**Computed minimum direct gaps in crystals that contain nitrogen**

For 8 crystals that contain nitrogen, the minimum direct gaps were calculated with optB88-vdW, using Quantum ESPRESSO 7.5. The values are collected below. The crystal structures were relaxed beforehand with PBE, a different method from the one used for these values. The mean atomic mass is read off the formula, so it does not depend on the calculations.

```
crystal	structure	minimum direct gap (eV)	mean atomic mass (u)
GaAlN2	Pmc2_1	2.898	31.18
Sc3GaN4	P4/mmm	0.352	32.58
YGaN2	Pmc2_1	1.365	46.66
YSc2In2N5	R3m	1.772	47.85
Sr2NF	R-3m	1.515	52.06
LaSc2In2N5	R3m	1.305	52.85
Sr2NCl	R-3m	1.942	56.17
Sr2BrN	R-3m	2.005	67.29
```

The minimum direct gap is largest for GaAlN2 (2.898 eV) and smallest for Sc3GaN4 (0.352 eV). There is no clear connection here between the minimum direct gap and the mean atomic mass.